# Calculated electron affinity, band gap and ionisation energy of films with (11-20) faces

The table below summarises the electron affinity, band gap and ionisation energy of 12 films with (11-20) faces. All values were obtained from HSE06@PBE calculations performed in GPAW. Prior to these calculations, all structures were relaxed using PBEsol.

| crystal | crystal structure | film | electron affinity (eV) | band gap (eV) | ionisation energy (eV) |
|---|---|---|---|---|---|
| Pb2SeS(11-20) | P3m1 | 10.1 Å | 2.774 | 1.98 | 4.8 |
| BaCa2S3(11-20) | P-3m1 | 8.3 Å | 1.630 | 3.29 | 4.9 |
| AlBAsN(11-20) | R3m | 8.1 Å | 3.851 | 1.34 | 5.2 |
| AlInP2(11-20) | P3m1 | 10.0 Å | 3.728 | 2.14 | 5.9 |
| InTlS2(11-20) | R-3m | 7.7 Å | 4.317 | 1.67 | 6.0 |
| GaP(11-20) | wurtzite | 5.7 Å | 4.354 | 1.75 | 6.1 |
| AlP(11-20) | wurtzite | 5.8 Å | 4.226 | 2.03 | 6.3 |
| Cd2SeS(11-20) | P3m1 | 6.3 Å | 3.793 | 2.74 | 6.5 |
| GaAlN2(11-20) | R3m | 9.4 Å | 3.240 | 3.34 | 6.6 |
| Li2In2SeS3(11-20) | – | 8 Å, Se at the surface | 3.579 | 3.33 | 6.9 |
| SrPbF4(11-20) | R-3m | 4.1 Å | 1.155 | 6.48 | 7.6 |
| SrCaF4(11-20) | R-3m | 5.9 Å | 0.853 | 7.30 | 8.2 |

A larger band gap is, for the most part, accompanied by a smaller electron affinity. Comparing Cd2SeS(11-20) with Pb2SeS(11-20) illustrates a departure from the trend. With a band gap of 2.74 eV against 1.98 eV, Cd2SeS(11-20) might be expected to follow the pattern, yet its electron affinity of 3.793 eV is larger than the 2.774 eV found for Pb2SeS(11-20).